Calculated values of density, volume per atom and band gap for crystals that contain sulfur

The density, volume per atom and band gap shown in the table for 14 crystals that contain sulfur are not measured but computed, using r2SCAN as implemented in VASP.

| crystal | structure | density (g/cm³) | volume per atom (Å³) | band gap (eV) |
|---|---|---|---|---|
| AlCuS2 | R-3m | 3.48 | 18.45 | 1.8 |
| AlGaTeSeS | Cc | 4.07 | 27.39 | 2.3 |
| SnPb4Se3S2 | R-3m | 7.43 | 27.90 | 0.4 |
| CoPd3Te2S2 | P3m1 | 7.99 | 18.12 | 0.0 |
| TiPt2SnS8 | C2/m | 5.34 | 21.07 | 0.6 |
| SiS2 | Pa-3 | 3.27 | 15.62 | 0.0 |
| ScMn3S4 | Pm-3m | 3.99 | 17.59 | 0.0 |
| Ge4TeS3 | R-3m | 5.02 | 21.25 | 0.2 |
| CsRbPt3S4 | Fmm2 | 6.48 | 26.52 | 1.7 |
| CdHg3S4 | Pm-3m | 8.34 | 20.96 | 0.0 |
| CdPb4Te4S | R3m | 7.78 | 31.68 | 0.8 |
| SiS2 | Fd-3m | 1.36 | 37.57 | 0.0 |
| Mg3ZnS4 | Cm | 2.54 | 21.82 | 3.5 |
| Pb5Se2S3 | Immm | 7.71 | 27.79 | 0.7 |

CdHg3S4 stands out with a density of 8.34 g/cm³, the highest in the table, while the density of SiS2 (Fd-3m), at 1.36 g/cm³, is the lowest. For this set of crystals, the band gap and the density vary largely independently of one another.